### Point defects in crystals that contain magnesium: change in volume per atom and distance to the site's neighbours

This table holds change in volume per atom and distance to the site's neighbours for 7 point defects in crystals that contain magnesium. The values come from SevenNet-0 calculations run in SevenNet.

```
crystal,crystal structure,defect,change in volume (%),mean distance to neighbours (Å)
MgZn2O3,P3m1,"Cu-doped, cell of 24 atoms",-0.288,2.0147
Mg2Zn3CdO6,P3m1,"H-doped, cell of 36 atoms",0.691,2.0814
LiMg6GaO8,P4/mmm,"In-doped, cell of 32 atoms",4.279,2.2131
Mg4ZnO5,R-3m,"Sb-doped, cell of 40 atoms",4.896,2.3236
MgZnCd2S4,P3m1,"Mn-doped, cell of 32 atoms",0.326,2.4600
MgZn2CdS4,R3m,"In-doped, cell of 32 atoms",1.662,2.5247
MgSnSb2,R3m,25% Cu,-4.082,2.6050
```

Sorting the crystals by change in volume per atom leaves the distances to the site's neighbours without a clear trend. Of the crystals in the table, 4 contain oxygen. Their mean change in volume per atom is 2.394 %, and that of the others is −0.698 %. Sb-doped Mg4ZnO5 tops the table in change in volume per atom with 4.896 %, while MgSnSb2 with 25% Cu comes last with −4.082 %.